# Crystals of space group P6_3/mmc that contain platinum, computed lattice parameter a and density of states near the Fermi level

For 6 crystals of space group P6_3/mmc that contain platinum, lattice parameter a and density of states near the Fermi level were calculated with PBEsol, using GPAW 26.7.0. The results are tabulated below.

| crystal | a (Å) | DOS within 0.2 eV of the Fermi level (states/eV per atom) |
|---|---|---|
| Zr3Pt | 5.99 | 1.1 |
| Pt2Si | 4.08 | 0.4 |
| VPtSi | 4.21 | 1.0 |
| NiPtGe | 4.09 | 0.6 |
| Hf3Pt | 5.93 | 1.0 |
| CoCuPt | 4.21 | 1.2 |

At the top of the lattice parameter a range is Zr3Pt with 5.99 Å. At the bottom is Pt2Si with 4.08 Å. In most pairs of crystals, the one with the higher density of states near the Fermi level also has the larger lattice parameter a. The tendency does not hold for CoCuPt and Hf3Pt. Despite a higher density of states near the Fermi level (1.2 states/eV per atom against 1.0 states/eV per atom), CoCuPt has a smaller lattice parameter a, 4.21 Å against 5.93 Å.